Films that contain nitrogen: calculated ionisation energy and band gap

Table 1 lists the ionisation energy and band gap of 11 films that contain nitrogen. I calculated all values with RPBE in GPAW. Before these calculations, I had relaxed all structures with PBE.

| crystal | crystal structure | film | ionisation energy (eV) | band gap (eV) |
|---|---|---|---|---|
| SiGeN2O(001) | P2_1 | 9.7 Å | 6.324 | 2.6 |
| BN(110) | zinc blende | 3.8 Å | 6.104 | 0.5 |
| GaAlN2(11-20) | P3m1 | 6.3 Å | 5.693 | 2.2 |
| GaInN2(11-20) | – | 7 Å, Ga at the surface | 5.545 | 0.8 |
| Si3N4(0001) | P6_3/m | 7.3 Å | 5.456 | 1.8 |
| Ge15P2N18(0001) | – | 8 Å, P at the surface | 5.440 | 1.0 |
| InAlN2(11-20) | – | 7 Å, Al at the surface | 5.344 | 1.1 |
| Al2PN(11-20) | R3m | 6.9 Å | 5.219 | 1.4 |
| Ga2AsN(11-20) | P3m1 | 5.4 Å | 4.974 | 0.6 |
| AlGaB2N4(11-20) | P3m1 | 4.3 Å | 4.819 | 1.6 |
| ScInN2(11-20) | – | 7 Å, Sc at the surface | 3.653 | 1.3 |

The band gaps and ionisation energies in the table do not vary together in any evident manner. At 6.324 eV, the ionisation energy of SiGeN2O(001) is the highest in the table. The lowest ionisation energy, 3.653 eV, belongs to ScInN2(11-20).